# Calculated band gap, density and volume per atom of crystals of space group Pmmm that contain lead

11 crystals of space group Pmmm that contain lead listed. Their band gap, density and volume per atom were calculated with PBE, run in VASP 6.6.1. Volumes from PBE tend to be slightly larger than measured ones. So densities come out slightly too low.

```
crystal,band gap (eV),density (g/cm³),volume per atom (Å³)
Ta2ZnPb,0.000,13.797,19.1
BaZrHfPbO6,3.350,7.995,14.8
SiGePb2O8,0.000,7.627,11.7
SnPb3F10,2.285,7.587,14.5
Li2In3Sn2Pb,0.000,6.627,25.1
Li2InPb,0.000,6.543,21.3
ZrSi2PbO8,0.227,5.989,11.2
CsPbIF2,2.940,5.184,32.4
CsPbI2Cl,2.399,4.571,45.7
CsPbIBr2,2.426,4.503,46.2
CsPbICl2,2.666,4.195,42.6
```

Where the density is higher, the volume per atom is mostly smaller. Ta2ZnPb and ZrSi2PbO8 go against this. Density: 13.797 g/cm³ for Ta2ZnPb, 5.989 g/cm³ for ZrSi2PbO8. Volume per atom: 19.1 Å³ for Ta2ZnPb, 11.2 Å³ for ZrSi2PbO8. So Ta2ZnPb has the higher density but the larger volume per atom. Mean atomic mass: 159 u for Ta2ZnPb, 40 u for ZrSi2PbO8. Density is mean atomic mass over volume per atom. So Ta2ZnPb is denser than ZrSi2PbO8, although its volume per atom is larger.